Computed work function and net spin moment per atom for a set of films with (100) faces

The following table contains calculated work function and net spin moment per atom for 14 films with (100) faces. All calculations used PBE and were run in CP2K. The crystal structures had previously been relaxed with PBEsol.

```
crystal            crystal structure                     film  work function (eV)  net moment per atom (μB)
VO2(100)                           –    9 Å, O at the surface                 5.8                       0.3
FeNi3Pt(100)                       –   7 Å, Pt at the surface                 5.2                       1.0
Mn5Fe3Os2B10(100)                  –   7 Å, Os at the surface                 4.7                       0.8
Fe2PdPt(100)                  I4/mmm                    5.7 Å                 4.7                       1.8
MnP(100)                        Pnma                    5.1 Å                 4.7                       1.2
MnTeS(100)                    Pca2_1                    5.9 Å                 4.6                       1.0
MnGaNi2(100)                       –   8 Å, Mn at the surface                 4.5                       1.1
CdCoAs(100)                   P4/nmm                    6.0 Å                 4.3                       0.0
Mn2Sb(100)                    P4/nmm                    7.7 Å                 4.0                       2.1
BaNbMnAs2(100)                 I-4m2                    4.0 Å                 4.0                       0.4
YMnAl(100)                         –  10 Å, Al at the surface                 3.6                       0.9
Y5Mn5Al3Pb2(100)                   –  10 Å, Pb at the surface                 3.6                       0.9
Y5Mn5Al3Ga2(100)                   –  10 Å, Ga at the surface                 3.6                       0.9
ZrCoH3(100)                     Cmcm                    5.3 Å                 3.5                       0.1
```

The values of net spin moment per atom span the interval between 0.0 μB, for CdCoAs(100), and 2.1 μB, for Mn2Sb(100). The data do not reveal any clear connection between the net spin moment per atom and the work function.